# Mean nearest-neighbour distance and surface energy for a set of films with (11-20) faces that contain nitrogen

The table below lists the mean nearest-neighbour distance and surface energy of 13 films with (11-20) faces that contain nitrogen, calculated with PET-OMat-S in UPET 0.3.1.

```
crystal,crystal structure,film,mean nearest-neighbour distance (Å),surface energy (J/m²)
MoN(11-20),WC type,4.3 Å,2.087,1.9
GaAgBrN(11-20),R3m,10.0 Å,2.120,0.1
InN(11-20),wurtzite,5.4 Å,2.111,1.3
GdInN2(11-20),R-3m,7.0 Å,2.228,1.4
Na2MnN2(11-20),P-3m1,8.9 Å,2.010,-0.2
CrMoCN(11-20),P3m1,4.2 Å,1.978,2.4
B2PN(11-20),R3m,13.0 Å,1.653,0.3
AlIn2Sb2N(11-20),P3m1,8.3 Å,2.371,0.1
Ga2PN(11-20),R3m,7.1 Å,2.030,0.5
ZrNbN2(11-20),P-6m2,6.1 Å,2.116,2.1
InAlN2(11-20),P3m1,6.6 Å,1.914,1.3
Al2PN(11-20),R3m,8.6 Å,1.994,0.5
TaW2N3(11-20),P-6m2,7.3 Å,2.126,1.9
```

The surface energy ranges from −0.2 J/m² for Na2MnN2(11-20) to 2.4 J/m² for CrMoCN(11-20). In this table, the surface energy and the mean nearest-neighbour distance show no clear relation to each other. Among the 3 crystals that contain phosphorus, the surface energy averages 0.4 J/m², while the others average 1.2 J/m².